# Table of band gaps for crystals that contain tellurium

The table below lists band gaps for 9 crystals that contain tellurium, calculated with HSE06 in the unnamed plane-wave code. The mean atomic masses were worked out from the formulas alone.

| crystal | mean atomic mass (u) | band gap (eV) |
|---|---|---|
| Sb2Te3 (tetradymite) | 125 | 0.27 |
| MgTe (rock salt) | 76 | 1.07 |
| MgTe (Fm-3m) | 76 | 1.08 |
| Cd2TeSe (P-4m2) | 108 | 1.31 |
| MoTe2 (P-6m2) | 117 | 1.57 |
| BiTeBr (P3m1) | 139 | 1.83 |
| ZnTe (zinc blende) | 96 | 2.30 |
| BaTe (P6_3/mmc) | 132 | 2.68 |
| Na2Te (antifluorite) | 58 | 2.87 |

The band gap is largest for Na2Te, with 2.87 eV, and smallest for Sb2Te3, with 0.27 eV. There is no clear link between mean atomic mass and band gap in this set.